# Densities of states near the Fermi level across crystals that contain antimony

Here are 18 crystals that contain antimony with their densities of states near the Fermi level. The values come from WC calculations run in GPAW 26.7.0. Before these calculations, the structures had been relaxed with PBEsol. The mean atomic mass column isn't a calculated result. It follows directly from the formula.

```
crystal         structure  mean atomic mass (u)  DOS within 0.2 eV of the Fermi level (states/eV per atom)
Hg2GeSnSb3P            P1                 123.6                                                      0.054
TlCdSbS               R3m                 117.7                                                      0.079
AlInSbP              P3m1                  73.6                                                      0.083
GaInBiSb              R3m                 128.8                                                      0.100
GaInSbP              P3m1                  84.3                                                      0.170
Ga3SbPN              P3m1                  62.7                                                      0.199
LiGaSb           P6_3/mmc                  66.1                                                      0.202
SbO2             I4_1/amd                  51.3                                                      0.229
Al4SbAsN2            P3m1                  41.6                                                      0.274
AlSb                 Cmcm                  74.4                                                      0.329
ZrGeSb             P4/nmm                  95.2                                                      0.347
InSbSe3               R3m                  94.7                                                      0.416
MnIrSb       half-Heusler                 123.0                                                      0.420
InBSbP               Pmm2                  69.6                                                      0.437
Ga2Tl2Bi3Sb            Pm                 162.1                                                      0.481
InNi2Sb              P2_1                  88.5                                                      0.497
Ga2SbP             P4/mmm                  73.0                                                      0.533
In2SbP             P4/mmm                  95.6                                                      0.571
```

The highest density of states near the Fermi level belongs to In2SbP (0.571 states/eV per atom), the lowest to Hg2GeSnSb3P (0.054 states/eV per atom). Density of states near the Fermi level and mean atomic mass don't follow each other in any obvious way here. Calculations like these don't tell us whether all of these crystals can actually be made. Some of them exist only on paper.